### Crystals of space group I4/mcm: mean nearest-neighbour distance and minimum direct gap

To get a feel for how such data can be read, we start from a table of 10 crystals of space group I4/mcm. Their mean nearest-neighbour distance and minimum direct gap were calculated with r2SCAN in VASP.

```
crystal  mean nearest-neighbour distance (Å)  minimum direct gap (eV)
AlTlH4                                1.8921                      0.3
LaAlO3                                2.0302                      4.2
CdTiO3                                2.0308                      2.3
AlTlCl4                               2.5075                      4.1
TlS                                   2.8255                      1.3
LiGaTe2                               2.8286                      0.5
KSn2Br5                               2.8891                      2.8
YTlSe2                                2.9427                      1.9
RbInTe2                               3.0598                      1.7
YTlTe2                                3.1593                      1.5
```

If we sort the table by mean nearest-neighbour distance, YTlTe2 comes out on top with 3.1593 Å, and AlTlH4 sits at the bottom with 1.8921 Å. For these crystals, the mean nearest-neighbour distance varies without any clear link to the minimum direct gap.